Calculated minimum optical phonon frequency, Young's modulus, Debye temperature and elastic constant C12 of crystals that contain indium

For 11 crystals that contain indium, the minimum optical phonon frequency, Young's modulus, Debye temperature and elastic constant C12 come from calculations with CHGNet 0.3.0 in the chgnet package. The table collects them.

```
crystal,structure,min. optical phonon at Γ (cm⁻¹),Young's modulus (GPa),elastic Debye temperature (K),C12 (GPa)
MnIn2F4,I4/mmm,27.47,25.01,176.38,1
InAs,wurtzite,22.88,14.74,107.82,30
YIn3,Cu3Au type,19.53,14.79,97.80,45
InFe2BiO6,R3,100.17,111.13,350.97,90
Mn2InBiO6,R3,91.40,85.11,305.49,106
InNi2AsO6,R3,107.09,131.41,425.47,113
In2MoO6,P4_2/mnm,42.90,113.29,375.67,115
In6MoO12,R-3,19.59,105.23,344.26,116
MnIn2FeO6,P-6m2,67.90,132.25,419.03,123
InNi2PO6,R3,116.94,141.19,458.43,160
InPt3,Cu3Au type,70.63,56.73,140.65,177
```

The Young's modulus is highest for InNi2PO6 (141.19 GPa) and lowest for InAs (14.74 GPa). The Young's modulus and the Debye temperature tend to rise together. A higher Young's modulus usually comes with a higher Debye temperature. Compare YIn3 with InAs. The Young's modulus is 14.79 GPa for YIn3 and 14.74 GPa for InAs. The Debye temperature is 97.80 K for YIn3 and 107.82 K for InAs, so it is lower for the crystal with the higher Young's modulus.